## Table of distance to the site's neighbours and change in volume per atom for point defects in crystals that contain aluminium

The distance to the site's neighbours and change in volume per atom given here for 6 point defects in crystals that contain aluminium are results of MACE-MPA-0 calculations run in MACE.

```
crystal     crystal structure                      defect  mean distance to neighbours (Å)  change in volume (%)
Al2Ga3InP6               Pmm2  Zn-doped, cell of 24 atoms                             2.39                 0.138
AlGa3In2P6                 Cm                    8.33% Si                             2.43                 0.886
AlGaInAs3                Pmm2  Cd-doped, cell of 24 atoms                             2.65                 0.503
Al10WMo                  P312  Zn-doped, cell of 36 atoms                             2.77                -0.290
AlCuAg                   Imm2                    11.1% Cd                             2.90                 1.732
Sc2Al                P6_3/mmc  Zn-doped, cell of 36 atoms                             3.08                -0.280
```

The change in volume per atom and the distance to the site's neighbours appear unrelated across these crystals. The largest change in volume per atom in the table belongs to AlCuAg with 11.1% Cd, at 1.732 %, and the smallest to Zn-doped Al10WMo, at -0.290 %.